## Values of minimum direct gap, mean nearest-neighbour distance and density in crystals of three elements

The 7 crystals of three elements in the table below were calculated with PBE in VASP 6.6.1, and for each we give the minimum direct gap, mean nearest-neighbour distance and density.

```
crystal,structure,minimum direct gap (eV),mean nearest-neighbour distance (Å),density (g/cm³)
LuHO2,Pmn2_1,4.3,1.471,7.7
TaAsO5,Pnma,3.1,1.760,4.9
Zr3SiO8,C2/m,2.5,1.934,5.1
Sc2CdS4,I-42d,1.3,2.566,3.7
Na3Li3P2,P3m1,1.1,2.682,1.6
Ca2ZnN2,I4/mmm,1.0,2.065,3.5
NaAuBr3,C2/m,0.5,2.571,4.7
```

The minimum direct gap ranges from 0.5 eV for NaAuBr3 to 4.3 eV for LuHO2. On the whole, the minimum direct gap falls as the mean nearest-neighbour distance rises. One exception is given by Sc2CdS4 and Ca2ZnN2: the mean nearest-neighbour distance is larger for Sc2CdS4 (2.566 Å) than for Ca2ZnN2 (2.065 Å), while the minimum direct gap is larger for Sc2CdS4 (1.3 eV) than for Ca2ZnN2 (1.0 eV).